Outward shift of the neighbours and defect formation energy calculated for point defects in crystals that contain scandium

The table below gives the outward shift of the neighbours and defect formation energy of 11 point defects in crystals that contain scandium. All values were obtained from MACE-MPA-0 calculations carried out in MACE.

| crystal | crystal structure | defect | mean outward shift of neighbours (Å) | defect formation energy (eV) |
|---|---|---|---|---|
| ScInN2 | Pmm2 | Sc vacancy (site 1 of 3), cell of 23 atoms | 0.17 | 6.818 |
| YSc2In2N5 | Cm | N vacancy (next to 1 In, 3 Sc and 2 Y), cell of 29 atoms | 0.08 | 2.854 |
| Sc2AlSi2 | P4/mbm | Si vacancy, cell of 29 atoms | −0.02 | 1.561 |
| ScAl2InO6 | R3 | In-on-Sc antisite, cell of 40 atoms | 0.05 | 4.971 |
| ScAlIn2N4 | Cmmm | In-on-Al antisite, cell of 32 atoms | 0.14 | 2.494 |
| ScAlN2 | R-3m | Sc vacancy, cell of 27 atoms | 0.09 | 6.657 |
| Sc4AlN5 | C2/m | Sc vacancy (site 1 of 2), cell of 29 atoms | 0.14 | 7.770 |
| Sc3Ga2InN6 | Cm | Sc-on-Ga antisite (site 1 of 2), cell of 24 atoms | 0.04 | −3.867 |
| Sc2GeTe4 | I-4m2 | Sc vacancy (site 1 of 2), cell of 34 atoms | 0.06 | 3.182 |
| NaScZn4N4 | P2/m | N vacancy (next to 1 Na, 2 Sc and 4 Zn), cell of 29 atoms | −0.04 | 1.511 |
| ScNi2 | cubic Laves | Ni-on-Sc antisite, cell of 24 atoms | −0.05 | −0.525 |

At 0.17 Å, the outward shift of the neighbours of the Sc vacancy in ScInN2 is the largest in the set. The smallest value, −0.05 Å, belongs to the Ni-on-Sc antisite in ScNi2. The defect formation energy and the outward shift of the neighbours broadly increase together across the table. The comparison of the In-on-Sc antisite in ScAl2InO6 with the In-on-Al antisite in ScAlIn2N4 runs counter to this trend. Although the In-on-Sc antisite in ScAl2InO6 has the higher defect formation energy of the two (4.971 eV against 2.494 eV), its outward shift of the neighbours is smaller (0.05 Å against 0.14 Å). A further exception is the N vacancy in NaScZn4N4: its defect formation energy of 1.511 eV is higher than that of the Sc-on-Ga antisite in Sc3Ga2InN6 (−3.867 eV), yet its outward shift of the neighbours, −0.04 Å, is smaller than the 0.04 Å found for the Sc-on-Ga antisite in Sc3Ga2InN6. The 7 crystals that contain nitrogen have a mean outward shift of the neighbours of 0.09 Å, compared with 0.01 Å for the remainder. Defect energies refer to neutral defects and to atoms exchanged with the pure elements.